## Calculated surface energy and mean nearest-neighbour distance of films that contain molybdenum

SevenNet 0.13.0 calculations with SevenNet-0 give the surface energy and mean nearest-neighbour distance listed here for 14 films that contain molybdenum.

| crystal | crystal structure | film | surface energy (J/m²) | mean nearest-neighbour distance (Å) |
|---|---|---|---|---|
| NbMo2(010) | Fmmm | 11.3 Å | 2.3 | 2.726 |
| Nb4WMo5(110) | P4/mmm | 6.8 Å | 2.6 | 2.703 |
| TiMo(010) | Cmmm | 4.7 Å | 2.3 | 2.624 |
| TiMoC2(11-20) | P-6m2 | 3.6 Å | 1.9 | 2.007 |
| WMo2Si6(001) | C222 | 13.2 Å | 0.9 | 2.527 |
| MoC(10-10) | NiAs type | 7.6 Å | 2.3 | 2.147 |
| TaMoN2(10-10) | P-3m1 | 7.4 Å | 1.2 | 2.126 |
| WMo2(001) | Fmmm | 13.3 Å | 2.5 | 2.669 |
| TiMoN(110) | I4_1md | 4.4 Å | 2.1 | 2.008 |
| TaW2Mo2(110) | I4/mmm | 4.5 Å | 2.5 | 2.533 |
| NbMoCN(11-20) | P3m1 | 7.3 Å | 1.6 | 2.111 |
| WMo6(11-20) | R-3 | 17.6 Å | 2.7 | 2.627 |
| MoGeO4(010) | Cmmm | 13.4 Å | 0.7 | 1.914 |
| TiMo3N2(100) | Imm2 | 6.4 Å | 1.8 | 2.028 |

A larger mean nearest-neighbour distance is mostly found in crystals whose surface energy is higher. Compare TiMoN(110) and WMo2Si6(001): the surface energy is higher for TiMoN(110) (2.1 J/m², against 0.9 J/m²), but the mean nearest-neighbour distance is smaller (2.008 Å, against 2.527 Å).